The table below lists band gap and elastic constant C12 for 8 crystals that contain gallium. All values were calculated at the PBEsol level with the unnamed code.

| crystal | structure | band gap (eV) | C12 (GPa) |
|---|---|---|---|
| AlGa4As2P3 | R3m | 1.1 | 48 |
| Al3GaCd4As4S4 | R3m | 1.0 | 45 |
| AlGa2In2N5 | I-4m2 | 0.8 | 61 |
| AlGaIn4N6 | P3m1 | 0.2 | 107 |
| GaIn3N4 | P3m1 | 0.0 | 106 |
| GaIn3Sb2As2 | P-4m2 | 0.0 | 31 |
| Al5GaP3N3 | P3m1 | 0.0 | 74 |
| LaAlGa | P-6m2 | 0.0 | 39 |

A mean band gap of 0.7 eV is found for the 3 crystals that contain arsenic, and one of 0.2 eV for the rest. Sorting the crystals by band gap gives no systematic ordering of the elastic constant C12. Measured band gaps are usually larger than those from PBEsol.